Data for crystals of three elements: band gaps

The 10 crystals of three elements below are listed with their band gaps, computed by PBE+D4 in CP2K. The geometries were taken from a prior relaxation with PBE. The mean atomic mass is fixed by the formula and does not depend on the calculations.

| crystal | structure | mean atomic mass (u) | band gap (eV) |
|---|---|---|---|
| NaLiS2 | P6_3/mmc | 23.51 | 1.189 |
| AlGaO3 | C2/m | 28.94 | 2.911 |
| Al4GaP5 | R3m | 33.25 | 1.642 |
| AgHF2 | R-3m | 36.72 | 1.679 |
| BaMg2P2 | P-3m1 | 49.58 | 1.399 |
| LuAlO3 | R3c | 49.99 | 5.135 |
| Cu7AgO4 | C2/m | 51.39 | 0.437 |
| ZnHgO2 | Cmmm | 74.49 | 0.000 |
| SrGa2In2 | Imm2 | 91.34 | 0.000 |
| GaIn2Sb3 | P3m1 | 110.77 | 0.000 |

Crystals with a larger band gap tend to have a lower mean atomic mass. Counter to this, LuAlO3 combines a larger band gap than NaLiS2 (5.135 eV against 1.189 eV) with a higher mean atomic mass (49.99 u against 23.51 u). For the 3 members that contain aluminium, the mean band gap is 3.229 eV. For all other members it is 0.672 eV.

Band gaps calculated with PBE+D4 are usually smaller than measured ones.